**Data on crystals of four elements: elastic constant C11, volume per atom, bulk modulus and longitudinal speed of sound**

Listed here are 11 crystals of four elements together with their elastic constant C11, volume per atom, bulk modulus and longitudinal speed of sound, which were computed with SevenNet-l3i5 using SevenNet.

| crystal | C11 (GPa) | volume per atom (Å³) | bulk modulus (GPa) | longitudinal speed of sound (km/s) |
|---|---|---|---|---|
| AlGaIn2Se6 (R3) | 88.3 | 24.215 | 60.00 | 3.732 |
| AlAg2BSe4 (I-4) | 80.3 | 22.508 | 57.61 | 3.880 |
| InNiAg2Au (R3m) | 111.8 | 17.677 | 105.44 | 3.414 |
| SrAl2Ge2O8 (P-3) | 147.5 | 15.105 | 80.78 | 6.014 |
| CaNb2PbO6 (P4/mmm) | 329.7 | 13.616 | 162.44 | 6.107 |
| Ca2TiVO6 (P4/mmm) | 251.4 | 11.581 | 171.97 | 8.221 |
| ZrTiNb2N4 (P4mm) | 408.0 | 11.014 | 233.58 | 7.115 |
| LiAlSn2O6 (R3) | 267.6 | 10.932 | 142.67 | 6.632 |
| BaCu3Ru4O12 (Im-3) | 320.7 | 10.826 | 205.47 | 6.468 |
| Zr2SiGeO8 (I-4) | 360.9 | 10.499 | 215.10 | 7.730 |
| Al2GaB3N6 (P3m1) | 296.3 | 8.461 | 223.26 | 8.914 |

There is a general tendency for the elastic constant C11 to be higher in crystals whose bulk modulus is higher. This is not without exceptions. Al2GaB3N6, whose bulk modulus of 223.26 GPa is higher than that of CaNb2PbO6 (162.44 GPa), has an elastic constant C11 of 296.3 GPa, which is lower than the 329.7 GPa of CaNb2PbO6. The 5 crystals that contain aluminium have a mean elastic constant C11 of 176.0 GPa, while the remaining ones average 297.1 GPa. The elastic constant C11 is highest for ZrTiNb2N4, at 408.0 GPa, and lowest for AlAg2BSe4, at 80.3 GPa.